Listed below are 16 point defects in crystals that contain zinc together with their distance to the site's neighbours and change in volume per atom, as calculated in VASP 6.6.1 at the r2SCAN level.

```
crystal     crystal structure                      defect  mean distance to neighbours (Å)  change in volume (%)
ZnCdTe2                   R3m  Sb-doped, cell of 28 atoms                             3.08                   2.5
RbZn4As3               P4/mmm  Te-doped, cell of 32 atoms                             2.87                   3.2
CdZnS2                   P3m1  Br-doped, cell of 36 atoms                             2.80                   3.1
ZnCd2S3                  P3m1  Sb-doped, cell of 24 atoms                             2.73                   2.5
HfZn2             cubic Laves  Au-doped, cell of 24 atoms                             2.63                   1.0
Zn3Se2S                  P3m1  Cl-doped, cell of 24 atoms                             2.58                   3.0
Zn4SeS3                    Pm                    16.7% Cl                             2.57                   3.8
ZnSnSeC            I2_12_12_1                    12.5% As                             2.55                  -0.3
Zn3TeSeS                 P3m1  Sb-doped, cell of 36 atoms                             2.55                   0.8
MgZn2O3                    R3                    8.33% Cl                             2.48                   6.1
ZnCuSe2                   R3m                       25% P                             2.32                  -3.7
ZnGeN2                   P3m1                      25% Bi                             2.28                  10.1
MgZn2Se3                 P3m1   B-doped, cell of 24 atoms                             2.17                  -2.7
Mg2Zn2CdO5                 Cm                     16.7% Y                             2.14                   3.7
ZnCdO2                   P3m1                    16.7% In                             2.14                   0.1
ZnGeO3                    R3c  Cu-doped, cell of 40 atoms                             2.01                   0.0
```

The distance to the site's neighbours ranges from 2.01 Å for Cu-doped ZnGeO3 up to 3.08 Å for Sb-doped ZnCdTe2. In this table there is no clear relation between the change in volume per atom and the distance to the site's neighbours.